We have now calculated the density of states near the Fermi level and mean nearest-neighbour distance for 7 films with (0001) faces, using PBEsol in CP2K 2026.2, and the results are collected in the table.

| crystal | crystal structure | film | DOS within 0.2 eV of the Fermi level (states/eV per atom) | mean nearest-neighbour distance (Å) |
|---|---|---|---|---|
| Ti(0001) | P6/mmm | 10.4 Å | 1.317 | 2.6815 |
| Hf(0001) | hcp | 10.0 Å | 1.268 | 2.9662 |
| Ru(0001) | hcp | 12.9 Å | 0.965 | 2.5983 |
| NbSi2(0001) | – | 9 Å, Nb at the surface | 0.741 | 2.5735 |
| LuAl3(0001) | P6_3/mmc | 9.2 Å | 0.648 | 2.8454 |
| Ba5Pb9Sb6(0001) | – | 14 Å, Sb at the surface | 0.575 | 3.3570 |
| NbCrSi4(0001) | – | 9 Å, Cr at the surface | 0.530 | 2.5293 |

None of the other crystals reaches the density of states near the Fermi level of Ti(0001), which is 1.317 states/eV per atom, and none goes below that of NbCrSi4(0001), which is 0.530 states/eV per atom. We see no clear relation between the density of states near the Fermi level and the mean nearest-neighbour distance in this table.